### Calculated density, volume per atom and band gap for crystals with the half-Heusler structure

For 17 crystals with the half-Heusler structure, the table gives the density, volume per atom and band gap as calculated with PBE using Quantum ESPRESSO.

| crystal | density (g/cm³) | volume per atom (Å³) | band gap (eV) |
|---|---|---|---|
| NaLiS | 1.72 | 19.99 | 3.076 |
| KLiO | 2.06 | 16.68 | 2.354 |
| NaInO | 4.45 | 19.13 | 0.000 |
| NaCuO | 4.45 | 12.75 | 0.000 |
| ZnHF | 4.65 | 10.15 | 2.045 |
| KAgO | 4.70 | 19.19 | 0.000 |
| MgCuN | 4.95 | 11.39 | 0.000 |
| VCoSi | 5.76 | 13.25 | 0.563 |
| MgAgN | 5.76 | 14.04 | 0.000 |
| NiMoSi | 6.91 | 14.64 | 0.000 |
| AlCuRu | 6.96 | 15.24 | 0.000 |
| ZrNiSn | 7.68 | 19.37 | 0.500 |
| VCoSn | 7.76 | 16.30 | 0.633 |
| HgHF | 8.71 | 14.02 | 0.721 |
| MgAuN | 8.99 | 14.49 | 0.000 |
| VPtSi | 9.26 | 16.39 | 0.000 |
| HfNiSn | 10.28 | 19.16 | 0.370 |

The band gap does not follow the volume per atom in any clear way here. For the 3 crystals that contain tin, the mean volume per atom comes to 18.28 Å³. For the others it comes to 15.10 Å³. The volume per atom hardly separates KLiO from VPtSi (16.68 Å³ against 16.39 Å³), while the band gap does (2.354 eV against 0.000 eV).